The values below are calculated, not measured. They give the density and mean nearest-neighbour distance of 10 crystals of space group Imm2, from PET-OMat-S runs in UPET. Unlike the other columns, the mean atomic mass follows directly from the formula.

| crystal | density (g/cm³) | mean nearest-neighbour distance (Å) | mean atomic mass (u) |
|---|---|---|---|
| RuRe3 | 18.624 | 2.7049 | 164.9 |
| Hf3Ti | 11.386 | 3.0413 | 145.8 |
| GaIn2BiSb2 | 5.847 | 2.8176 | 125.3 |
| HfPtSe2S2 | 7.184 | 2.4849 | 99.3 |
| GaIn2As2P | 5.017 | 2.5133 | 80.0 |
| In7As2P5 | 4.812 | 2.5922 | 79.2 |
| Zn5TeSe3S | 4.997 | 2.4796 | 72.3 |
| Ba2Si3Ge | 4.506 | 2.7030 | 71.9 |
| Al5SbAs2P2 | 3.294 | 2.4658 | 46.8 |
| TiWSi2O8 | 5.874 | 1.8138 | 34.7 |

Of all crystals here, Hf3Ti has the largest mean nearest-neighbour distance. Its value is 3.0413 Å. The smallest mean nearest-neighbour distance belongs to TiWSi2O8, with 1.8138 Å. Crystals with a higher mean atomic mass mostly have a larger mean nearest-neighbour distance as well. There are exceptions. Ba2Si3Ge and HfPtSe2S2 are a counterexample. With 99.3 u against 71.9 u, HfPtSe2S2 has the higher mean atomic mass. But its mean nearest-neighbour distance is smaller: 2.4849 Å, against 2.7030 Å for Ba2Si3Ge.